Computed maximum atomic spin moment and density of states near the Fermi level for a set of crystals of three elements

The table lists 7 crystals of three elements with their maximum atomic spin moment and density of states near the Fermi level, calculated with r2SCAN in VASP 6.6.1. Values of mean atomic mass follow directly from the chemical formula.

| crystal | structure | max. spin moment of an atom (μB) | DOS within 0.2 eV of the Fermi level (states/eV per atom) | mean atomic mass (u) |
|---|---|---|---|---|
| MnCo2Si | Heusler | 3.2 | 0.27 | 50.2 |
| CaVO3 | cubic perovskite | 1.0 | 0.29 | 27.8 |
| ZrCuF6 | Fm-3m | 0.8 | 0.53 | 33.6 |
| V2SiGe | Pmc2_1 | 1.0 | 0.27 | 50.6 |
| Al2CoNi | Heusler | 1.1 | 0.22 | 42.9 |
| LaFeO3 | R-3c | 4.1 | 0.20 | 48.6 |
| RuPbO3 | cubic perovskite | 1.6 | 0.27 | 71.3 |

Of all entries, the density of states near the Fermi level is highest for ZrCuF6, at 0.53 states/eV per atom, and lowest for LaFeO3, at 0.20 states/eV per atom. The maximum atomic spin moment and the density of states near the Fermi level tend to move in opposite directions. MnCo2Si and Al2CoNi run against this. MnCo2Si has the larger maximum atomic spin moment (3.2 μB against 1.1 μB), but its density of states near the Fermi level, 0.27 states/eV per atom, is higher than the 0.22 states/eV per atom of Al2CoNi.